Mean nearest-neighbour distance, electron affinity and surface energy across films with (001) faces

Let's look at 10 films with (001) faces. We use Quantum ESPRESSO 7.5 with PBE to calculate their mean nearest-neighbour distance, electron affinity and surface energy, and the table sums them up.

| crystal | crystal structure | film | mean nearest-neighbour distance (Å) | electron affinity (eV) | surface energy (J/m²) |
|---|---|---|---|---|---|
| HfO2(001) | Pbca | 15.3 Å | 2.067 | 3.4 | 1.59 |
| RuP4(001) | P-1 | 11.7 Å | 2.230 | 4.7 | 1.40 |
| OsS2(001) | Pa-3 | 5.7 Å | 2.284 | 4.4 | 1.31 |
| ScN(001) | rock salt | 11.3 Å | 2.204 | 3.5 | 1.19 |
| LuN(001) | rock salt | 11.8 Å | 2.301 | 3.1 | 1.18 |
| ZrO2(001) | I4_1/amd | 10.8 Å | 2.084 | 2.8 | 1.10 |
| BaO2(001) | I4/mmm | 10.4 Å | 1.908 | 1.9 | 0.22 |
| PbS(001) | rock salt | 18.0 Å | 2.785 | 3.3 | 0.16 |
| TlCl(001) | rock salt | 9.8 Å | 3.183 | 2.7 | 0.08 |
| CsClO4(001) | F-43m | 8.1 Å | 1.784 | 1.7 | 0.05 |

When the electron affinity goes up, the surface energy mostly goes up with it. Not every pair follows it. OsS2(001) has an electron affinity of 4.4 eV and HfO2(001) one of 3.4 eV, but the surface energy of OsS2(001) is 1.31 J/m², which is lower than the 1.59 J/m² of HfO2(001).

Another pair that doesn't fit is PbS(001) and ZrO2(001). If you put their numbers side by side, the electron affinity is 3.3 eV for PbS(001) and 2.8 eV for ZrO2(001), so PbS(001) has the larger electron affinity. The surface energy, though, is 0.16 J/m² for PbS(001) and 1.10 J/m² for ZrO2(001), which makes it lower for PbS(001). HfO2(001) has the highest surface energy in the table, 1.59 J/m², and CsClO4(001) has the lowest, 0.05 J/m².